**Maximum atomic spin moment and density of states near the Fermi level of point defects in crystals that contain iron**

The table below lists the maximum atomic spin moment and density of states near the Fermi level of 11 point defects in crystals that contain iron, and every value in it was calculated with TPSS in VASP. The geometry of each crystal was taken from a previous relaxation, which used PBEsol as its method.

| crystal | crystal structure | defect | max. spin moment of an atom (μB) | DOS within 0.4 eV of the Fermi level (states/eV per atom) |
|---|---|---|---|---|
| Mn2FeSe2S | P3m1 | Se vacancy (next to 3 Fe and 3 Mn), cell of 23 atoms | 3.9 | 0.7 |
| FePt3 | Cu3Au type | 25% Ru | 3.2 | 1.2 |
| Fe3Ni5PdPt3 | Pmmm | 20% Cu | 3.1 | 0.9 |
| Fe2PdPt | I4/mmm | Pt vacancy, cell of 31 atoms | 3.0 | 0.7 |
| Fe2Ni9Pt | P4/mmm | 11.1% Cu | 2.8 | 1.0 |
| Fe2Co3Ni3 | P-4m2 | 16.7% Al | 2.7 | 0.8 |
| Fe3Pt | Cu3Au type | 12.5% Pb | 2.6 | 1.1 |
| Fe7Co | Im-3m | Ni-doped, cell of 32 atoms | 2.4 | 0.8 |
| Mn2FeSi | Heusler | Si vacancy, cell of 31 atoms | 1.9 | 0.9 |
| Mn3Fe3Si2 | P-6m2 | 25% Ga | 1.6 | 0.9 |
| LiFeP | P4/nmm | 25% Cr | 0.8 | 0.6 |

For these crystals, the maximum atomic spin moment varies without any clear link to the density of states near the Fermi level.